**Calculated formation energy and mean nearest-neighbour distance for crystals of space group Pmn2_1**

Using SevenNet with SevenNet-l3i5, we obtained the formation energy and mean nearest-neighbour distance of 16 crystals of space group Pmn2_1, listed in the table below.

| crystal | formation energy (eV/atom) | mean nearest-neighbour distance (Å) |
|---|---|---|
| ZrHfO4 | −3.4119 | 2.1060 |
| La2SeSO | −2.6435 | 2.6105 |
| CdSO4 | −1.3608 | 1.6214 |
| Cu2HgSiO4 | −1.1569 | 1.8194 |
| ZrTiSi2 | −0.8398 | 2.5480 |
| Pt2SiGe | −0.5979 | 2.5083 |
| HfPtGe2 | −0.5669 | 2.6393 |
| LaAlNiSb | −0.5616 | 2.6857 |
| NiPtSiGe | −0.5161 | 2.3974 |
| Ir2SiGe | −0.5094 | 2.4740 |
| NiPdSi2 | −0.4929 | 2.3495 |
| NiIrSiGe | −0.4825 | 2.4198 |
| CrCoB2 | −0.4566 | 1.9631 |
| GaAlAs2 | −0.4274 | 2.4811 |
| Cu2HgSiTe4 | −0.1171 | 2.6094 |
| Si2Ge3Sn | 0.0457 | 2.4455 |

Across the table, the mean nearest-neighbour distance and the formation energy vary without a clear connection. Among the 4 crystals that contain oxygen, the formation energy averages −2.1433 eV/atom. Outside this group the average is −0.4602 eV/atom.